**Results for point defects in crystals that contain zinc, maximum gap near the Fermi level and maximum atomic spin moment**

For 15 point defects in crystals that contain zinc, the maximum gap near the Fermi level and maximum atomic spin moment were computed with r2SCAN in VASP 6.6.1. The table shows them. Before these calculations, the structures were relaxed with PBE, a different method.

```
crystal     crystal structure                                      defect  max. gap near the Fermi level (eV)  max. spin moment of an atom (μB)
Na2ZnSe2                 Ibam                                       25% N                               0.882                              0.57
MgZnSi2N4                P2_1                                     12.5% C                               2.387                              0.35
Mg3Zn2O5                 C2/m                Zn vacancy, cell of 29 atoms                               3.323                              0.24
ZnCo2S4                spinel          S-on-Co antisite, cell of 28 atoms                               0.249                              0.34
ZnBeO2                  I-42d                Zn vacancy, cell of 31 atoms                               2.407                              0.41
Mg3Zn4CdO8                 Pm  Mg vacancy (site 3 of 3), cell of 31 atoms                               1.549                              0.37
ZnO                  wurtzite                Zn vacancy, cell of 35 atoms                               1.286                              0.26
Mg3ZnF8                  Pmmm                  Ag-doped, cell of 36 atoms                               3.943                              0.64
Cu2ZnSnS4                 I-4                  Nb-doped, cell of 32 atoms                               0.518                              0.81
ZnGeO3                    R-3                                      25% Cr                               1.977                              2.21
MgZnSiGeO6                 R3                Ge vacancy, cell of 39 atoms                               2.977                              0.52
MgZn2O3                P6_3mc  Zn vacancy (site 1 of 2), cell of 35 atoms                               1.738                              0.35
Mg2Zn3O5                 R-3m                  Cu-doped, cell of 40 atoms                               0.807                              0.63
MgZnO2                   P3m1  Zn vacancy (site 2 of 2), cell of 31 atoms                               2.052                              0.41
ZnSe                 wurtzite                  Sb-doped, cell of 36 atoms                               1.065                              0.23
```

The maximum atomic spin moment is largest for ZnGeO3 with 25% Cr (2.21 μB) and smallest for Sb-doped ZnSe (0.23 μB). Across these crystals, the maximum gap near the Fermi level says little about the maximum atomic spin moment.